A table of defect formation energy, maximum shift of a host atom and maximum atomic spin moment for point defects in crystals that contain nitrogen

Here, 6 point defects in crystals that contain nitrogen are listed with their defect formation energy, maximum shift of a host atom and maximum atomic spin moment. Each value was computed with PBE in VASP.

```
crystal    crystal structure                                      defect  defect formation energy (eV)  max. shift of a host atom (Å)  max. spin moment of an atom (μB)
Al5GaN6                 P31m   N vacancy (site 1 of 3), cell of 35 atoms                          5.94                          0.036                              0.04
Si2GeN4                I-42d                Si vacancy, cell of 27 atoms                         10.21                          0.159                              0.47
Si3Ge3N8                  Pm  Ge vacancy (site 2 of 3), cell of 27 atoms                          8.85                          0.215                              0.60
AlGaIn2N4               P3m1                Ga vacancy, cell of 31 atoms                          6.56                          0.354                              0.46
GaIn2N3                 P3m1  Ga vacancy (site 1 of 2), cell of 35 atoms                          6.04                          0.582                              0.46
AlBN2                     Cm            B interstitial, cell of 33 atoms                          3.35                          1.288                              0.22
```

In most cases, a larger maximum atomic spin moment goes with a higher defect formation energy. One exception can be seen when the Ge vacancy in Si3Ge3N8 is compared with the Si vacancy in Si2GeN4. The Ge vacancy in Si3Ge3N8 has the larger maximum atomic spin moment, 0.60 μB against 0.47 μB. But its defect formation energy is lower, 8.85 eV against 10.21 eV. The table spans values of the defect formation energy from 3.35 eV to 10.21 eV. The top value is found for the Si vacancy in Si2GeN4. The bottom value is found for the B interstitial in AlBN2.

The defect energies assume exchange of atoms with the pure elements. The defects themselves are neutral.